### Table of ionisation energy, band gap and electron affinity for sheets that contain selenium

This table covers 6 sheets that contain selenium. For each of them it gives the ionisation energy, band gap and electron affinity. The values come from RPBE calculations run in GPAW. Each crystal structure was first relaxed with PBE+D3(BJ). The present values were calculated afterwards.

```
crystal,form,ionisation energy (eV),band gap (eV),electron affinity (eV)
SnSe2,4 layers,5.78,0.641,5.14
HfSeS,single layer,5.66,0.790,4.87
WSe2,single layer,4.96,1.652,3.31
MoTeSe,4 layers,4.75,0.417,4.33
WSeS,4 layers,5.10,0.866,4.23
Bi2Se3,3 layers,5.38,0.428,4.96
```

The ionisation energy and the electron affinity tend to rise together. This holds for most, though not necessarily all, entries. HfSeS and Bi2Se3 go against this tendency. HfSeS has the higher ionisation energy, 5.66 eV against 5.38 eV. Yet its electron affinity is smaller, 4.87 eV against 4.96 eV. The electron affinity ranges from 3.31 eV for WSe2 to 5.14 eV for SnSe2.